Table of mean nearest-neighbour distance, band gap, maximum zone-centre phonon frequency without LO shift and minimum optical phonon frequency for crystals that contain phosphorus

The following table gives calculated mean nearest-neighbour distance, band gap, maximum zone-centre phonon frequency without LO shift and minimum optical phonon frequency for 7 crystals that contain phosphorus. The calculations used PBE+D3(BJ) as implemented in CP2K.

| crystal | mean nearest-neighbour distance (Å) | band gap (eV) | max. phonon at Γ, no LO shift (cm⁻¹) | min. optical phonon at Γ (cm⁻¹) |
|---|---|---|---|---|
| GaBP2 (P-4m2) | 2.100 | 0.25 | 677.7 | −82 |
| In2TlP3 (P3m1) | 2.569 | 0.00 | 323.6 | 34 |
| CdSnSbP (R3m) | 2.605 | 0.00 | 303.0 | 40 |
| CdHgPCl (Pmm2) | 2.529 | 1.01 | 371.8 | 50 |
| In4SbAsP2 (P-4m2) | 2.626 | 0.00 | 304.9 | 50 |
| GeSnP2 (R3m) | 2.406 | 0.29 | 410.3 | 53 |
| InBSbP (R3m) | 2.195 | 0.49 | 684.9 | 64 |

On the whole, the maximum zone-centre phonon frequency without LO shift increases with the band gap, though the trend admits exceptions. Take CdHgPCl and GaBP2. The band gap of CdHgPCl is larger, 1.01 eV against 0.25 eV, but its maximum zone-centre phonon frequency without LO shift, 371.8 cm⁻¹, is lower than that of GaBP2, 677.7 cm⁻¹. Following common practice, the table gives imaginary phonon frequencies as negative numbers. A structure with such a frequency is not stable in the form shown.